## Distance to the site's neighbours and change in volume per atom of point defects in crystals that contain selenium

The table holds calculated distance to the site's neighbours and change in volume per atom. It covers 12 point defects in crystals that contain selenium. The calculations used LDA in the unnamed plane-wave code.

```json
[
  {"crystal": "Pb3TeSe2", "crystal structure": "C2/m", "defect": "12.5% As", "mean distance to neighbours (Å)": 2.95, "change in volume (%)": -1.0},
  {"crystal": "CsAg4Se3", "crystal structure": "P4/mmm", "defect": "Br-doped, cell of 32 atoms", "mean distance to neighbours (Å)": 2.95, "change in volume (%)": 1.5},
  {"crystal": "Hg6TeSe3S2", "crystal structure": "P3m1", "defect": "Cl-doped, cell of 48 atoms", "mean distance to neighbours (Å)": 2.85, "change in volume (%)": 1.1},
  {"crystal": "SnPb2Se3", "crystal structure": "C2/m", "defect": "25% Ga", "mean distance to neighbours (Å)": 2.85, "change in volume (%)": -4.9},
  {"crystal": "Ti2Se3S", "crystal structure": "P3m1", "defect": "Te-doped, cell of 24 atoms", "mean distance to neighbours (Å)": 2.72, "change in volume (%)": 1.8},
  {"crystal": "W2Se3S", "crystal structure": "P3m1", "defect": "Te-doped, cell of 24 atoms", "mean distance to neighbours (Å)": 2.69, "change in volume (%)": 1.8},
  {"crystal": "Mg4P2Se", "crystal structure": "P4/mmm", "defect": "Cl-doped, cell of 28 atoms", "mean distance to neighbours (Å)": 2.66, "change in volume (%)": -0.6},
  {"crystal": "MoSe2", "crystal structure": "P6_3/mmc", "defect": "Br-doped, cell of 24 atoms", "mean distance to neighbours (Å)": 2.58, "change in volume (%)": -0.4},
  {"crystal": "Mg3Cd5Te6Se2", "crystal structure": "R3m", "defect": "As-doped, cell of 48 atoms", "mean distance to neighbours (Å)": 2.54, "change in volume (%)": -1.2},
  {"crystal": "ZnCu2GeSe4", "crystal structure": "I-4", "defect": "Ag-doped, cell of 32 atoms", "mean distance to neighbours (Å)": 2.53, "change in volume (%)": 1.5},
  {"crystal": "Hg8Te2Se3S3", "crystal structure": "P3m1", "defect": "As-doped, cell of 48 atoms", "mean distance to neighbours (Å)": 2.52, "change in volume (%)": -0.2},
  {"crystal": "HgSe", "crystal structure": "R3m", "defect": "P-doped, −1.2% biaxial strain in the (111) plane, cell of 32 atoms", "mean distance to neighbours (Å)": 2.43, "change in volume (%)": -0.9}
]
```

As-doped Mg3Cd5Te6Se2 and Ag-doped ZnCu2GeSe4 have nearly the same distance to the site's neighbours: 2.54 Å and 2.53 Å. Their change in volume per atom differs clearly: -1.2 % and 1.5 %. No consistent relation between the distance to the site's neighbours and the change in volume per atom appears in this set.